### Calculated band gap and formation energy for crystals of 5 elements

Using the unnamed code with r2SCAN+rVV10, we calculated the band gap and formation energy of 9 crystals of 5 elements. The table summarises these values. We should keep in mind that the mean atomic mass comes from the formula alone, not from the calculations.

```
crystal                 band gap (eV)  mean atomic mass (u)  formation energy (eV/atom)
ZnCd2Hg3Te3S3 (Cm)                0.0                   114                       -0.39
WMo2Te2Se2S2 (P3m1)               0.0                    95                       -0.62
CdHgSn2PbS5 (I4mm)                0.0                    92                       -0.52
ZnBe3Te2SeS (Cm)                  1.9                    57                       -0.69
ZnBe3TeSe2S (Cm)                  2.1                    51                       -0.81
BaSrCa2N2Cl2 (R3m)                1.7                    51                       -1.77
Sr2CaCu2Sb2O8 (I4/mmm)            0.0                    48                       -1.85
NaTaNbCuO6 (R3)                   1.0                    46                       -2.51
CaTi2PbSO5 (Amm2)                 2.0                    46                       -2.74
```

Among these crystals, ZnCd2Hg3Te3S3 has the highest formation energy, at -0.39 eV/atom, and CaTi2PbSO5 the lowest formation energy, at -2.74 eV/atom. Crystals with a higher formation energy mostly have a higher mean atomic mass as well, although this is a tendency rather than a strict rule. Not every pair follows this. Although CdHgSn2PbS5 has a higher formation energy than WMo2Te2Se2S2 (-0.52 eV/atom against -0.62 eV/atom), its mean atomic mass is lower (92 u against 95 u). For the 3 crystals that contain oxygen, the mean formation energy comes to -2.37 eV/atom. The remaining crystals average -0.80 eV/atom.